The table lists minimum direct gap, electron affinity and ionisation energy for 10 films with (11-20) faces, calculated with rSCAN in VASP. The crystal structures were relaxed beforehand with PBEsol.

\begin{tabular}{lrrrrr}
\hline
crystal & crystal structure & film & minimum direct gap (eV) & electron affinity (eV) & ionisation energy (eV) \\
\hline
AlGaSbAs(11-20) & R3m & 12.6 Å & 0.91 & 4.2 & 5.088 \\
SiPbC2(11-20) & R3m & 10.2 Å & 0.54 & 3.6 & 4.136 \\
LiAlO2(11-20) & R-3m & 5.6 Å & 4.10 & 2.2 & 6.288 \\
B2SbAs(11-20) & R3m & 8.9 Å & 0.74 & 4.6 & 5.082 \\
In2CS(11-20) & P3m1 & 7.6 Å & 0.78 & 4.4 & 5.119 \\
Al2PN(11-20) & R3m & 10.3 Å & 1.17 & 4.0 & 5.141 \\
ScAlN2(11-20) & R-3m & 9.1 Å & 1.65 & 2.7 & 3.956 \\
BiSb(11-20) & R3m & 6.7 Å & 0.32 & 4.4 & 4.644 \\
TlBiS2(11-20) & R-3m & 4.1 Å & 2.34 & 3.1 & 5.212 \\
Mg4TeS3(11-20) & P3m1 & 8.3 Å & 3.04 & 3.0 & 6.031 \\
\hline
\end{tabular}

The minimum direct gap ranges from 0.32 eV for BiSb(11-20) to 4.10 eV for LiAlO2(11-20). A larger minimum direct gap generally goes with a smaller electron affinity in this set. The trend does not hold for AlGaSbAs(11-20) and SiPbC2(11-20). With 0.91 eV against 0.54 eV, the minimum direct gap of AlGaSbAs(11-20) is larger, while its electron affinity, 4.2 eV against 3.6 eV, is larger. The mean minimum direct gap is 0.66 eV for the 3 crystals that contain antimony and 1.95 eV for the remainder.